### Calculated maximum atomic spin moments for crystals that contain oxygen

In this exercise we look at 19 crystals that contain oxygen. Their maximum atomic spin moments were calculated with PBE, using Quantum ESPRESSO 7.5, and are listed in the table. Structures were not relaxed with the method used here but earlier, with LDA. Only the formula is needed for the mean atomic mass, so it does not depend on the calculations.

| crystal | structure | mean atomic mass (u) | max. spin moment of an atom (μB) |
|---|---|---|---|
| CoPt3O6 | Cmmm | 74.02 | 2.5 |
| CrPdSeO | Cm | 63.35 | 1.9 |
| Sr2RuPbO6 | I4/m | 57.95 | 1.2 |
| SrFe2PbO6 | P4/mmm | 50.25 | 2.6 |
| HfV2WO8 | Cmmm | 49.35 | 1.2 |
| Sr2RuSnO6 | I4/m | 49.10 | 1.1 |
| HfVO4 | Pmc2_1 | 48.90 | 0.7 |
| SrRuO3 | I4/mcm | 47.34 | 0.9 |
| SrRuO3 | cubic perovskite | 47.34 | 0.8 |
| In2CuGeO6 | P-6m2 | 46.18 | 0.6 |
| La2MnAlO6 | P4/mmm | 45.57 | 2.7 |
| HfTiMn2O6 | R3 | 43.22 | 3.7 |
| AuRuC2O6 | R-3 | 41.81 | 0.5 |
| SrFeSO2 | P4/mmm | 41.50 | 2.7 |
| YFeO3 | R-3c | 38.55 | 1.8 |
| TiV2WO8 | Cmmm | 38.47 | 1.0 |
| Sr2TiMnO6 | Fm-3m | 37.40 | 2.3 |
| VAuC2O6 | R-3 | 36.79 | 1.5 |
| ScTiO3 | R3c | 28.16 | 0.5 |

Sorting by maximum atomic spin moment does not bring the mean atomic mass into any recognisable order for this set. Splitting the table, the 3 crystals that contain manganese give a mean maximum atomic spin moment of 2.9 μB and the remaining ones 1.3 μB.